This table contains calculated values of density and mean nearest-neighbour distance for 16 crystals of four elements. The calculations used SevenNet-l3i5 and were carried out in SevenNet 0.13.0. The mean atomic mass is not a calculated result. It follows directly from the chemical formula.

```
crystal      structure  density (g/cm³)  mean atomic mass (u)  mean nearest-neighbour distance (Å)
Ga4Sb2AsP           Cm            5.096                  78.5                                 2.47
ZrRuPb2O6        Fm-3m            8.531                  70.3                                 2.18
Zn5Hg2TeS6         R3m            5.311                  74.9                                 2.42
SiGeSn2O6           R3            4.837                  43.4                                 1.89
Ca2MgZn3O6          R3            3.922                  33.0                                 2.03
MgHg2Te2Se       I-4m2            6.164                 126.6                                 2.78
NiPd2PtGe4          Pm            9.850                  94.6                                 2.46
Hf2Sn2Pb3C3        R3m            9.634                 125.2                                 2.41
V2GaAg4Si         R-3m            7.980                  78.9                                 2.76
BaSrHf2O6         Amm2            7.754                  67.8                                 2.25
Hf2Si2SO7           Cm            6.118                  46.4                                 1.75
Lu3Al4InO12         R3            7.511                  47.0                                 1.95
SrZrNi4P4         C2/m            6.237                  53.8                                 2.36
MnCdTeSe            Cm            5.072                  93.5                                 2.64
Ca3TiP2C         P-6m2            2.635                  34.6                                 2.57
Ti4V2MoN7          R3m            6.096                  34.8                                 2.08
```

Of all entries, MgHg2Te2Se has the largest mean nearest-neighbour distance, 2.78 Å, and Hf2Si2SO7 the smallest, 1.75 Å. In general, where the mean atomic mass is higher, the mean nearest-neighbour distance is larger too. Compare ZrRuPb2O6 (mean atomic mass 70.3 u, mean nearest-neighbour distance 2.18 Å) with Ca3TiP2C (mean atomic mass 34.6 u, mean nearest-neighbour distance 2.57 Å). Here the crystal with the higher mean atomic mass has the smaller mean nearest-neighbour distance.

The calculations leave open whether every crystal here can be made. Several may exist only on paper.